**Computed values for crystals that contain tin: maximum zone-centre phonon frequency without LO shift and density**

For 12 crystals that contain tin, the maximum zone-centre phonon frequency without LO shift and density were calculated with r2SCAN+rVV10 using the unnamed plane-wave code, and the results are collected in the following table.

| crystal | structure | max. phonon at Γ, no LO shift (cm⁻¹) | density (g/cm³) |
|---|---|---|---|
| SnTe | Pnma | 148.5 | 6.3 |
| Sn2SeS | Pmn2_1 | 265.4 | 5.6 |
| MoSnTe4 | P-6m2 | 281.9 | 7.1 |
| ZrSnS4 | P2/m | 336.5 | 4.0 |
| NbSnS4 | P-3m1 | 383.0 | 4.4 |
| Nb2SnS6 | P-3m1 | 391.0 | 4.4 |
| WSnTeS3 | P2_1/m | 398.0 | 6.3 |
| SnO | Pmn2_1 | 527.1 | 5.9 |
| CuSnO2 | P4mm | 576.3 | 5.6 |
| MgSn3O4 | Cm | 597.5 | 5.8 |
| MgZnSn2O6 | R3 | 642.3 | 6.2 |
| Sn3PbO8 | Cmmm | 746.6 | 7.7 |

Among the crystals in the table, Sn3PbO8 has the highest maximum zone-centre phonon frequency without LO shift, at 746.6 cm⁻¹, and SnTe the lowest, at 148.5 cm⁻¹. The maximum zone-centre phonon frequency without LO shift does not follow the density in any evident way here.